Point defects in crystals that contain magnesium: calculated substitution energy and maximum gap near the Fermi level

The substitution energy and maximum gap near the Fermi level of 13 point defects in crystals that contain magnesium have been calculated with r2SCAN, using VASP 6.6.1. The results are collected in the following table.

```
crystal     crystal structure                      defect  substitution energy (eV)  max. gap near the Fermi level (eV)
Mg5ZnO6                  C2/m   N-doped, cell of 24 atoms                      5.54                                 3.1
Mg3N2                P6_3/mmc   C-doped, cell of 70 atoms                      4.67                                 1.0
MgWO4                    P2/c  In-doped, cell of 24 atoms                      4.17                                 3.6
MgGa2O4                  Imma  Zn-doped, cell of 56 atoms                      3.39                                 3.3
MgHgTeSe                  R3m  Sb-doped, cell of 28 atoms                      2.42                                 0.8
MgGeAs2                 I-42d  Cu-doped, cell of 40 atoms                      2.20                                 1.0
MgSiP2                  I-42d  In-doped, cell of 40 atoms                      1.93                                 1.6
MgCd5Te6                 P3m1  Cu-doped, cell of 36 atoms                      1.51                                 1.1
MgGa2SnAs4              I-42m  Tl-doped, cell of 32 atoms                      1.04                                 0.6
MgHgSe2                P6_3mc  Br-doped, cell of 32 atoms                      0.37                                 0.5
BaMg2Bi2                P-3m1  Sb-doped, cell of 30 atoms                     −0.39                                 1.1
Mg3CdO4                 P-4m2  Al-doped, cell of 32 atoms                     −0.60                                 2.1
Na2MgC2O6                 R-3   B-doped, cell of 44 atoms                     −0.77                                 4.9
```

In this set, the maximum gap near the Fermi level and the substitution energy appear to be unrelated. For N-doped Mg5ZnO6 a substitution energy of 5.54 eV was obtained, the highest in the set, and for B-doped Na2MgC2O6 one of −0.77 eV, the lowest.